The formation energy, density and mean nearest-neighbour distance of 13 crystals that contain lead have been calculated with MACE-MPA-0, using MACE 0.3.16. The results are collected in the following table. The values of mean atomic mass were obtained from the formula, not from the calculations.

| crystal | structure | formation energy (eV/atom) | density (g/cm³) | mean nearest-neighbour distance (Å) | mean atomic mass (u) |
|---|---|---|---|---|---|
| Ga4Sn3Pb | I-42m | 0.08 | 7.1 | 2.88 | 105 |
| CaPbP | P-6m2 | -0.32 | 5.7 | 3.01 | 93 |
| SnPb3Te2S2 | P4/mmm | -0.38 | 7.1 | 3.12 | 132 |
| Cd5PbSe6 | P3m1 | -0.59 | 5.4 | 2.72 | 104 |
| PbO2 | Pbcn | -0.99 | 9.2 | 2.18 | 80 |
| SnPbO3 | P4/mbm | -1.53 | 8.9 | 2.20 | 75 |
| Cs2Pb2Br3Cl3 | P-4m2 | -1.54 | 4.2 | 3.16 | 103 |
| HfRu2Pb3O9 | Cmmm | -1.60 | 9.5 | 2.16 | 76 |
| Ca2RuPbO6 | P4/mmm | -1.66 | 5.8 | 2.16 | 48 |
| TiSnPb2O6 | Amm2 | -1.99 | 8.2 | 2.06 | 68 |
| LaNbPb2O6 | Pmm2 | -2.32 | 6.8 | 2.10 | 74 |
| SrMgNb2Pb2O9 | P-3m1 | -2.47 | 7.0 | 2.14 | 57 |
| BaHf2PbO6 | Amm2 | -3.13 | 9.0 | 2.18 | 80 |

A tendency is seen for the mean atomic mass to rise with the mean nearest-neighbour distance: a larger mean nearest-neighbour distance mostly goes with a higher mean atomic mass. Against the trend, a larger mean nearest-neighbour distance is found for Ca2RuPbO6 than for LaNbPb2O6 (2.16 Å and 2.10 Å), whereas the mean atomic mass of Ca2RuPbO6 is lower: 48 u, compared with 74 u. For Cs2Pb2Br3Cl3 a mean nearest-neighbour distance of 3.16 Å was obtained, the largest in the set, and for TiSnPb2O6 one of 2.06 Å, the smallest. No conclusion can be drawn from such calculations as to whether each of these crystals can be made, and some have been described only on paper.